### Table of volume per atom and band gap: crystals of space group Amm2 that contain sulfur

This table covers 10 crystals of space group Amm2 that contain sulfur. Their volume per atom and band gap come from PBEsol calculations run in Quantum ESPRESSO.

| crystal | volume per atom (Å³) | band gap (eV) |
|---|---|---|
| CsNbS3 | 27.474 | 0.949 |
| TiSnPb2S6 | 27.214 | 1.014 |
| Ta3VS10 | 27.088 | 0.322 |
| SrHf2PbS6 | 23.078 | 0.983 |
| Zr2HfTiS8 | 22.960 | 0.754 |
| KNbS3 | 22.923 | 0.000 |
| LiNbS3 | 22.713 | 0.212 |
| NaNbS3 | 22.061 | 0.000 |
| NaTaS3 | 22.026 | 0.000 |
| Al8SiCS2N4 | 13.762 | 0.000 |

- The volume per atom ranges from 13.762 Å³ for Al8SiCS2N4 to 27.474 Å³ for CsNbS3.
- The volume per atom and the band gap mostly rise together across the table.
- Compare CsNbS3 with TiSnPb2S6: the volume per atom is 27.474 Å³ against 27.214 Å³, while the band gap is 0.949 eV against 1.014 eV, so CsNbS3 has the smaller band gap despite the larger volume per atom.
- Down the group, the volume per atom goes up and down: LiNbS3 22.713 Å³, NaNbS3 22.061 Å³, KNbS3 22.923 Å³.

Measured band gaps are usually larger than those from PBEsol. Calculations of this kind do not show whether all of these crystals can be made. Some exist only on paper.